**Worked example: band gap, volume per atom and effective electron mass of crystals of four elements**

The table below lists the band gap, volume per atom and effective electron mass of 10 crystals of four elements, all calculated with r2SCAN in VASP.

| crystal | band gap (eV) | volume per atom (Å³) | electron mass (mₑ) |
|---|---|---|---|
| Mg2GeSnO4 (Cm) | 2.00 | 12.89 | 2.064 |
| LaAlBi2O6 (Pmn2_1) | 2.38 | 15.49 | 0.886 |
| HfSi2GeO8 (P2) | 4.47 | 10.23 | 0.542 |
| KAlSiO4 (P6_3) | 5.22 | 14.41 | 0.498 |
| Bi2SeSI2 (Pmc2_1) | 1.91 | 34.06 | 0.368 |
| RbAuH2S2 (Pm) | 1.49 | 21.99 | 0.256 |
| YAl2InN4 (Pmmm) | 1.47 | 11.38 | 0.183 |
| Mg3Zn2Cd3Se8 (Pm) | 1.79 | 26.26 | 0.147 |
| Ga2InAs2P (Imm2) | 0.94 | 23.63 | 0.058 |
| Cd3Hg3SeS5 (P3m1) | 0.34 | 26.39 | 0.055 |

Now compare effective electron mass with band gap. On the whole, the crystals with a larger effective electron mass are also the ones whose band gap is larger. An exception appears with Mg2GeSnO4 and KAlSiO4. Although Mg2GeSnO4 has the larger effective electron mass (2.064 mₑ against 0.498 mₑ), its band gap of 2.00 eV is smaller than the 5.22 eV of KAlSiO4. The 4 crystals that contain oxygen have a mean effective electron mass of 0.998 mₑ. For the others, the mean is 0.178 mₑ. The effective electron mass ranges from 0.055 mₑ for Cd3Hg3SeS5 up to 2.064 mₑ for Mg2GeSnO4.